### Screening of crystals that contain molybdenum: elastic constant C12, Young's modulus, maximum zone-centre phonon frequency without LO shift and elastic constant C44

Listed below are the elastic constant C12, Young's modulus, maximum zone-centre phonon frequency without LO shift and elastic constant C44 of 14 crystals that contain molybdenum, as obtained from calculations at the PET-OMAD-S level with UPET.

```
crystal     structure  C12 (GPa)  Young's modulus (GPa)  max. phonon at Γ, no LO shift (cm⁻¹)  C44 (GPa)
NbMoN2       P6_3/mmc     180.68                 518.91                                 579.7        232
Ba2TiMoO6      P4/mmm     110.40                 253.54                                 542.8         95
ZrMoTe8          P422      10.71                  42.97                                 217.1          5
HfTi2Mo3N6       P3m1     160.15                 437.49                                 601.2        197
TaWMo3N5         P3m1     202.22                 357.28                                 545.3        109
GaMoSi         P3_212      76.11                 281.13                                 348.1        102
MoC           WC type     168.37                 522.49                                 590.1        211
InMo3Te3       P6_3/m      19.56                  58.00                                 268.0         25
LiTa2Mo       Heusler     142.43                 150.42                                 468.4         71
Ru3Mo2           P3m1     265.60                  99.39                                 244.6         12
TaMoN            P3m1     179.01                 273.24                                 542.1        105
NbMo3N4         P-3m1     223.89                 502.38                                 611.8        270
Ta5W4Mo        P4/mmm     188.30                 161.29                                 218.9         56
SrMoS4         I4_1/a      29.46                  31.36                                 490.4         15
```

On the whole, a higher elastic constant C44 is accompanied by a higher maximum zone-centre phonon frequency without LO shift. NbMoN2 and HfTi2Mo3N6 go against this tendency. NbMoN2 has the higher elastic constant C44 of the two (232 GPa against 197 GPa). Yet its maximum zone-centre phonon frequency without LO shift is lower: 579.7 cm⁻¹ against 601.2 cm⁻¹.